## Table of defect formation energy, density of states near the Fermi level and maximum shift of a host atom for point defects in crystals that contain zirconium

Below are 20 point defects in crystals that contain zirconium with their defect formation energy, density of states near the Fermi level and maximum shift of a host atom. All values were calculated with r2SCAN using VASP 6.6.1.

```
crystal     crystal structure                                                       defect  defect formation energy (eV)  DOS within 0.4 eV of the Fermi level (states/eV per atom)  max. shift of a host atom (Å)
Zr6CN5                  P-3m1                             C interstitial, cell of 37 atoms                           4.0                                                      0.275                          0.632
ZrTa2C3                  Immm                             B interstitial, cell of 31 atoms                           3.4                                                      0.249                          0.451
ZrZn2             cubic Laves                                 Zr vacancy, cell of 23 atoms                           1.6                                                      0.737                          0.227
ZrHfBe10               P6/mmm            Hf-on-Be antisite (site 2 of 3), cell of 36 atoms                           4.3                                                      0.253                          0.196
ZrTaSi2                  R-3m                                 Zr vacancy, cell of 27 atoms                           3.6                                                      0.493                          0.172
ZrHf3C2N2                Pmm2                   Hf vacancy (site 2 of 3), cell of 31 atoms                           4.9                                                      0.151                          0.133
Zr2CS                P6_3/mmc                                 Zr vacancy, cell of 31 atoms                           4.6                                                      0.240                          0.125
Zr2Hf2N3                  R3m                   Hf vacancy (3-fold site), cell of 27 atoms                           3.3                                                      0.383                          0.116
Zr2Ga                  I4/mcm                             O interstitial, cell of 25 atoms                          -5.3                                                      0.787                          0.108
Zr2HfTiN4                Pmm2                   Zr vacancy (site 2 of 2), cell of 31 atoms                           2.9                                                      0.341                          0.098
ZrHf3N4                 Pm-3m          N vacancy (next to 4 Hf and 2 Zr), cell of 31 atoms                           3.5                                                      0.307                          0.084
Zr2Ir                  I4/mcm                                 Ir vacancy, cell of 23 atoms                           1.5                                                      1.086                          0.060
ZrSi2                    Cmcm         Si vacancy (next to 4 Si and 4 Zr), cell of 29 atoms                           1.6                                                      0.235                          0.057
ZrTi3N4                 Pm-3m                          Zr-on-Ti antisite, cell of 32 atoms                           0.1                                                      0.397                          0.051
Zr3Au                   Pm-3n                                 Au vacancy, cell of 31 atoms                           2.9                                                      0.998                          0.044
ZrNbC2                   R-3m                          Nb-on-Zr antisite, cell of 28 atoms                           0.9                                                      0.307                          0.042
MgZrInC                 P-6m2  Mg-on-In antisite (next to 6 In and 6 Zr), cell of 32 atoms                           1.1                                                      0.318                          0.033
ZrHfCN                   P3m1                            C-on-N antisite, cell of 36 atoms                           2.2                                                      0.287                          0.027
ZrNbF6                  Fm-3m                          Zr-on-Nb antisite, cell of 32 atoms                          -3.1                                                      0.764                          0.022
ZrHf2TiSi8               C222                          Zr-on-Hf antisite, cell of 24 atoms                          -0.1                                                      0.321                          0.012
```

In most cases, the crystals with a larger maximum shift of a host atom also show a higher defect formation energy. Compare the O interstitial in Zr2Ga with the C-on-N antisite in ZrHfCN. Although the maximum shift of a host atom of the O interstitial in Zr2Ga is larger (0.108 Å against 0.027 Å), its defect formation energy is lower, at -5.3 eV against 2.2 eV. The maximum shift of a host atom ranges from 0.012 Å for the Zr-on-Hf antisite in ZrHf2TiSi8 up to 0.632 Å for the C interstitial in Zr6CN5. The defects are neutral, and their energies are for atoms exchanged with the pure elements.